**Table of longitudinal speed of sound and elastic constant C33 for crystals of space group I4mm**

Below are longitudinal speed of sound and elastic constant C33 for 9 crystals of space group I4mm. All numbers come from PET-MAD-S 1.6 calculations run in UPET.

```
crystal    longitudinal speed of sound (km/s)  C33 (GPa)
SrAgSi3                                 4.920      123.3
VSiGe                                   7.198      347.6
Hf2TiC2N                                6.512      487.4
BaCu2AsP                                4.109       69.3
AlGaInSb3                               3.858       82.3
AlGaInP3                                5.720      129.1
YScInN3                                 7.235      272.2
AlGaInN3                                7.149      222.1
AlGaInAs3                               4.650      107.4
```

Of all entries, YScInN3 has the highest longitudinal speed of sound (7.235 km/s) and AlGaInSb3 the lowest (3.858 km/s). Sorting by elastic constant C33 puts the crystals roughly, but not strictly, in order of rising longitudinal speed of sound. Hf2TiC2N and YScInN3 go against this: Hf2TiC2N has the higher elastic constant C33 (487.4 GPa against 272.2 GPa), yet its longitudinal speed of sound is lower, 6.512 km/s against 7.235 km/s. The 3 crystals that contain nitrogen have a mean longitudinal speed of sound of 6.965 km/s. The others average 5.076 km/s.